**Calculated elastic constant C12 and mean nearest-neighbour distance of crystals of three elements**

For 9 crystals of three elements, the elastic constant C12 and mean nearest-neighbour distance below were calculated with PBEsol in GPAW.

| crystal | structure | C12 (GPa) | mean nearest-neighbour distance (Å) |
|---|---|---|---|
| Cs2ReCl6 | Fm-3m | 9 | 2.632 |
| Zn3TeSe2 | I-4m2 | 29 | 2.482 |
| AlGaCo | half-Heusler | 98 | 2.431 |
| Tl2BrCl | R-3m | 15 | 3.190 |
| MgCdO2 | P4/mmm | 97 | 2.257 |
| Cd3HgSe4 | P-43m | 47 | 2.634 |
| LuCdSn | half-Heusler | 51 | 2.916 |
| AlNiCu | I4mm | 181 | 2.457 |
| ZnFe3C | Pm-3m | 128 | 2.025 |

Where the elastic constant C12 is higher, the mean nearest-neighbour distance tends to be smaller. The tendency does not hold for LuCdSn against Cs2ReCl6. With an elastic constant C12 of 51 GPa against 9 GPa, LuCdSn still has a mean nearest-neighbour distance of 2.916 Å, which is larger than the 2.632 Å of Cs2ReCl6. Tl2BrCl has the largest mean nearest-neighbour distance in the table, 3.190 Å. ZnFe3C has the smallest mean nearest-neighbour distance, 2.025 Å.